**The formation energy and mean nearest-neighbour distance of crystals of space group Pn-3m**

Below are calculated values for 16 crystals of space group Pn-3m. The table gives the formation energy and mean nearest-neighbour distance, computed with PET-OMat-S in UPET. The mean atomic mass is not a result of the calculations. It follows from the formula.

```
crystal      formation energy (eV/atom)  mean atomic mass (u)  mean nearest-neighbour distance (Å)
CuAg2Au3Sn2                      -0.022                   138                               2.9159
Sn3Sb2                            0.187                   120                               3.0880
Cd3Sb2                            0.084                   116                               2.9703
Cd3As2                            0.065                    97                               2.8058
Zn3Sb2                            0.110                    88                               2.7755
Cu3Sb2                            0.239                    87                               2.5794
MgCd3Ge2                          0.022                    84                               2.8447
Cd3P2                             0.124                    80                               2.7176
Zn3As2                            0.020                    69                               2.5831
Cu3As2                            0.175                    68                               2.4294
Mg3Sb2                           -0.240                    63                               2.8923
Co2SiGe3                         -0.190                    61                               2.4204
Mg3CdGe2                         -0.177                    55                               2.8012
Al2NiCu5                         -0.221                    54                               2.5103
Zn3P2                            -0.017                    52                               2.4760
Mg3P2                            -0.493                    27                               2.6061
```

Sn3Sb2 has the largest mean nearest-neighbour distance in the table, 3.0880 Å. Co2SiGe3 has the smallest, 2.4204 Å. In general, a higher mean atomic mass goes with a larger mean nearest-neighbour distance. An exception to the trend: Cu3Sb2 has a higher mean atomic mass than Mg3Sb2 (87 u against 63 u), but a smaller mean nearest-neighbour distance (2.5794 Å against 2.8923 Å). The series Zn3P2 2.4760 Å, Zn3As2 2.5831 Å, Zn3Sb2 2.7755 Å replaces one element by the next one down its group. The mean nearest-neighbour distance increases at every step.